**Birefringence, static permittivity and density of crystals that contain chlorine**

Below are the calculated birefringence, static permittivity and density of 10 crystals that contain chlorine. The calculations used PBEsol as implemented in VASP.

```
crystal      structure  birefringence, extraordinary less ordinary index  static relative permittivity  density (g/cm³)
LuCl3           P6_3/m                                            0.1381                           8.7            4.926
CaBrCl         P-42_1m                                            0.0251                           7.7            2.841
Cs2LiLaCl6       Fm-3m                                            0.0000                          11.1            3.498
CsCl         CsCl type                                            0.0000                           8.3            4.143
CsRbSnCl6        F-43m                                            0.0000                           7.3            3.417
Rb4ICl3          Pm-3m                                            0.0000                           7.3            3.045
SrCl2            P-62m                                           -0.0196                          13.7            3.561
Na2GaH4ClO4     P4/nmm                                           -0.0224                           6.3            2.516
BaSr2Cl6           P-6                                           -0.0260                          11.6            3.780
K2BrClO6           R3m                                           -0.1362                           6.4            2.905
```

There is a general tendency for a higher density to go with a higher static permittivity. A departure from this pattern is seen for LuCl3 and SrCl2. Their densities are 4.926 g/cm³ and 3.561 g/cm³, so LuCl3 has the higher density, but the static permittivities are 8.7 and 13.7, so the static permittivity of LuCl3 is lower. The comparison of CsCl with Cs2LiLaCl6 also runs against the tendency. The density of CsCl is higher (4.143 g/cm³ versus 3.498 g/cm³), but its static permittivity is lower (8.3 versus 11.1). Of all the entries, LuCl3 reaches the highest density and Na2GaH4ClO4 the lowest, with 4.926 g/cm³ and 2.516 g/cm³ respectively.